Calculated densities of states near the Fermi level of crystals of space group Imma

SIESTA 5.4.2 calculations with LDA gave the densities of states near the Fermi level of the 9 crystals of space group Imma in the table. Unlike the other columns, the mean atomic mass is fixed by the formula alone.

| crystal | mean atomic mass (u) | DOS within 0.2 eV of the Fermi level (states/eV per atom) |
|---|---|---|
| Si4C | 24.87 | 0.136 |
| Ge4C | 60.51 | 0.179 |
| AlCuAg | 66.13 | 0.204 |
| AlCuW | 91.46 | 0.306 |
| ScVW | 93.25 | 1.872 |
| TiVW | 94.22 | 1.208 |
| AlCuIr | 94.25 | 0.424 |
| AlCuPt | 95.20 | 0.372 |
| HfVW | 137.76 | 1.073 |

The density of states near the Fermi level ranges from 0.136 states/eV per atom for Si4C to 1.872 states/eV per atom for ScVW. Crystals with a higher density of states near the Fermi level tend to have a higher mean atomic mass. Not every pair fits. Although the density of states near the Fermi level of ScVW is higher than that of AlCuPt (1.872 states/eV per atom, 0.372 states/eV per atom), its mean atomic mass, 93.25 u, is lower than the 95.20 u of AlCuPt.